Table: density of states near the Fermi level and mean nearest-neighbour distance for films with (100) faces

Below are the density of states near the Fermi level and mean nearest-neighbour distance of 10 films with (100) faces. None of these numbers comes from experiment. They were all calculated in GPAW at the PBEsol level.

```
crystal	crystal structure	film	DOS within 0.2 eV of the Fermi level (states/eV per atom)	mean nearest-neighbour distance (Å)
MoSiGe(100)	I4mm	4.9 Å	0.939	2.583
TaNb3C2(100)	–	11 Å, Ta at the surface	0.827	2.135
YCuAs2(100)	P4/nmm	7.7 Å	0.359	2.533
Al2Cd(100)	–	7 Å, Cd at the surface	0.410	2.770
Mg2Cu2SnSb(100)	Pmn2_1	4.3 Å	0.366	2.579
Mn2Ga5(100)	P4/mbm	13.0 Å	0.444	2.557
TiNbSi2(100)	–	7 Å, Nb at the surface	0.656	2.615
RhGe(100)	Pnma	11.3 Å	0.600	2.448
AlGa(100)	Cmmm	18.2 Å	0.412	2.850
NbW2Mo2(100)	–	13 Å, Nb at the surface	0.719	2.661
```

Look at the density of states near the Fermi level and mean nearest-neighbour distance columns side by side. No clear trend appears in this set. Start with the extremes. AlGa(100) has the largest mean nearest-neighbour distance in the table, at 2.850 Å. TaNb3C2(100) has the smallest, at 2.135 Å.